We calculated maximum atomic spin moment and density of states near the Fermi level for 7 single layers with LDA, running FLEUR MaX-R8.1. The values follow. The crystal structures were relaxed beforehand with PBEsol.

```
crystal    max. spin moment of an atom (μB)  DOS within 0.2 eV of the Fermi level (states/eV per atom)
YVS6                                   0.65                                                      0.371
VO2                                    0.37                                                      0.706
AlFeCl2O2                              2.98                                                      0.738
VWTe4                                  0.00                                                      0.766
MnS                                    0.99                                                      0.882
CrSe2                                  2.13                                                      1.006
NiO                                    0.57                                                      1.071
```

Of all entries, NiO has the highest density of states near the Fermi level (1.071 states/eV per atom) and YVS6 the lowest (0.371 states/eV per atom). In these data, maximum atomic spin moment does not follow density of states near the Fermi level in any clear way.